Here we turn to 14 crystals of space group Pm-3, whose lattice parameter a, elastic constant C11 and shear modulus were calculated with PET-OMAD-S. All calculations were made in UPET 0.3.1, and the table below sets out the results.

| crystal | a (Å) | C11 (GPa) | shear modulus (GPa) |
|---|---|---|---|
| GaMo6P | 4.86 | 472.77 | 127.24 |
| CuPtMo6 | 4.91 | 450.39 | 103.36 |
| PtRhMo6 | 4.94 | 458.47 | 91.57 |
| AuIrMo6 | 4.97 | 461.20 | 93.20 |
| TiPtMo6 | 4.97 | 435.87 | 104.73 |
| InMo6As | 4.98 | 442.82 | 117.22 |
| GaMo6Sb | 4.99 | 449.21 | 124.30 |
| Mo6SnAs | 4.99 | 437.06 | 115.25 |
| GaMo6Bi | 5.03 | 421.40 | 110.32 |
| TaW7 | 5.06 | 521.38 | 121.64 |
| Ta6GaPt | 5.13 | 374.03 | 84.56 |
| Ta6AlPt | 5.13 | 369.26 | 86.80 |
| Nb6AlPt | 5.14 | 289.13 | 63.61 |
| Ta6SnPb | 5.28 | 312.57 | 52.68 |

The lattice parameter a tends to run against the elastic constant C11. Crystals whose elastic constant C11 is higher mostly show a smaller lattice parameter a, though not in every case. TaW7 is an exception: its elastic constant C11 is higher than that of TiPtMo6 (521.38 GPa against 435.87 GPa), yet its lattice parameter a is larger, 5.06 Å against 4.97 Å.

Of all the crystals in the table, Ta6SnPb has the largest lattice parameter a, 5.28 Å, and GaMo6P the smallest, 4.86 Å. It is useful to split the table. The 9 crystals that contain molybdenum average 4.96 Å in lattice parameter a, while the others average 5.15 Å.